Below are band gap and maximum atomic spin moment of 14 crystals that contain sulfur. The values come from HSE03 calculations run in VASP. Geometry came from a prior PBEsol relaxation. Unlike the other columns, mean atomic mass is fixed by the formula.

| crystal | mean atomic mass (u) | band gap (eV) | max. spin moment of an atom (μB) |
|---|---|---|---|
| Gd2SO2 (P-3m1) | 75.71 | 3.9 | 6.8 |
| Eu4Te2SeS (P4/mmm) | 121.76 | 0.0 | 6.7 |
| Eu2TeS (P4/mmm) | 115.90 | 0.0 | 6.7 |
| SmS (rock salt) | 91.21 | 0.0 | 5.6 |
| MnCdS2 (P3m1) | 57.87 | 1.8 | 4.5 |
| MnS (Cmc2_1) | 43.50 | 3.3 | 4.3 |
| FeCu2SnS4 (Fmm2) | 53.74 | 1.0 | 3.4 |
| NaCrS2 (P-3m1) | 34.78 | 2.2 | 3.1 |
| HfCrAgS4 (P2/m) | 66.66 | 1.0 | 3.0 |
| Cr2CdS4 (spinel) | 49.23 | 1.6 | 3.0 |
| V2CuS4 (spinel) | 41.95 | 0.0 | 1.6 |
| Rb4MoS4 (P-43m) | 62.90 | 1.3 | 1.5 |
| ZnCuH4S2O10 (P-1) | 19.84 | 3.7 | 0.8 |
| CuH2SO5 (P-1) | 19.74 | 3.6 | 0.8 |

Gd2SO2 and Eu4Te2SeS have nearly the same maximum atomic spin moment (6.8 μB, 6.7 μB) but clearly different mean atomic mass (75.71 u, 121.76 u). Crystals with a larger maximum atomic spin moment mostly have a higher mean atomic mass as well. An exception: MnS has a larger maximum atomic spin moment than Rb4MoS4 (4.3 μB, 1.5 μB), while its mean atomic mass of 43.50 u is lower than the 62.90 u of Rb4MoS4.